Using GPAW 26.7.0 with PBEsol, we calculated the volume per atom and density for 17 crystals of space group P3m1. The table shows what came out. The mean atomic mass in the table is not a result of the calculations. It follows directly from the formula.

| crystal | mean atomic mass (u) | volume per atom (Å³) | density (g/cm³) |
|---|---|---|---|
| In2SbAs | 106.58 | 31.099 | 5.690 |
| MgZnTe2 | 86.22 | 30.523 | 4.691 |
| SiSn2 | 88.50 | 29.390 | 5.000 |
| Si2Ge9Sn | 69.05 | 23.263 | 4.929 |
| BeCd3SeS3 | 65.17 | 22.721 | 4.763 |
| Si6Ge5Sn | 54.20 | 22.254 | 4.044 |
| Zn2HgS3 | 71.25 | 21.189 | 5.584 |
| Mg3SiSe | 35.99 | 21.112 | 2.831 |
| Mg2ZnAs2 | 52.77 | 19.786 | 4.428 |
| Si4Ge3Sn2C3 | 50.31 | 17.446 | 4.788 |
| HfNb5Ge3C3 | 74.75 | 16.901 | 7.344 |
| Co2Ag5Pd2Sn3 | 102.18 | 16.463 | 10.306 |
| Cu5Au4Sn3 | 121.81 | 16.300 | 12.409 |
| AlInNi2Cu2 | 64.38 | 13.405 | 7.975 |
| Hf3Ti3Si2C4 | 65.27 | 13.088 | 8.281 |
| HgSiN2 | 64.17 | 12.324 | 8.646 |
| ZrTaW4N6 | 90.96 | 10.335 | 14.616 |

The volume per atom spans from 10.335 Å³ for ZrTaW4N6 to 31.099 Å³ for In2SbAs. As a rule of thumb for this table, the volume per atom is smaller in crystals whose density is higher. In2SbAs and Mg3SiSe go against this. Although In2SbAs has the higher density of the two, 5.690 g/cm³ against 2.831 g/cm³, its volume per atom is larger, 31.099 Å³ against 21.112 Å³. It may seem odd that In2SbAs is denser than Mg3SiSe while taking up more room per atom. The explanation is the mean atomic mass, which is 106.58 u for In2SbAs and 35.99 u for Mg3SiSe. Because density is this mass divided by the volume per atom, the heavier atoms decide the comparison. We find a further case in SiSn2 and Mg2ZnAs2. With 5.000 g/cm³, the density of SiSn2 is higher than the 4.428 g/cm³ of Mg2ZnAs2, yet the volume per atom of SiSn2, 29.390 Å³, is larger than that of Mg2ZnAs2, 19.786 Å³. The higher density of SiSn2 compared with Mg2ZnAs2 comes from the mass of its atoms. Their mean mass is 88.50 u, against 52.77 u for Mg2ZnAs2, and since density is the mean atomic mass over the volume per atom, this outweighs the larger volume per atom of SiSn2.